The table lists the density and mean nearest-neighbour distance of 12 crystals that contain iron, all calculated with PW91 in SIESTA.

```
crystal     structure  density (g/cm³)  mean nearest-neighbour distance (Å)
FeS2             Pnnm             4.82                                2.239
Sc4AlInFe2       Pmmm             4.96                                2.786
InFeO3       P6_3/mmc             5.91                                2.035
ZnCrFeNi         P4mm             7.45                                2.519
Zn13Fe           C2/m             7.72                                2.521
MnFe2            Fmmm             8.17                                2.440
FeCo             C2/m             8.24                                2.447
CrFeNiCu         P4mm             8.32                                2.472
FeNi3            Cmmm             8.70                                2.483
MnFe3            Pmm2             8.98                                2.414
HfCrFe2        P4/mmm            10.77                                2.501
FePt        CsCl type            14.40                                2.659
```

The mean nearest-neighbour distance spans from InFeO3, at 2.035 Å, to Sc4AlInFe2, at 2.786 Å. Knowing the density here tells you little about the mean nearest-neighbour distance.